### Computed values of minimum optical phonon frequency and volume per atom in crystals of space group P4/mmm

The workflow computed minimum optical phonon frequency and volume per atom for 11 crystals of space group P4/mmm. It used MACE-MPA-0 as the method and MACE as the program. The results are collected in the following table.

| crystal | min. optical phonon at Γ (cm⁻¹) | volume per atom (Å³) |
|---|---|---|
| BaAl2PbO6 | -67.5 | 11.84 |
| Fe6NiCu | 127.9 | 11.85 |
| ZnPt6Si | -68.5 | 14.94 |
| Ca6P2TeC | -188.4 | 30.11 |
| TiTaCN | 142.3 | 10.34 |
| BaCaCu2Se4 | 28.7 | 25.70 |
| LaTaPb2O6 | -275.4 | 16.29 |
| CoNiC2 | -248.6 | 7.77 |
| BaCa2Sn3O9 | -135.1 | 13.85 |
| La2GaInO6 | -156.6 | 13.23 |
| NbRu2PbO6 | -279.8 | 12.12 |

The volume per atom is largest for Ca6P2TeC (30.11 Å³) and smallest for CoNiC2 (7.77 Å³). In this table, the volume per atom and the minimum optical phonon frequency show no clear relation. BaAl2PbO6 and Fe6NiCu stand close together in volume per atom, at 11.84 Å³ and 11.85 Å³. In minimum optical phonon frequency they are clearly apart, at -67.5 cm⁻¹ and 127.9 cm⁻¹. Negative entries in the phonon table denote imaginary frequencies. An imaginary frequency means the structure is not stable in this form.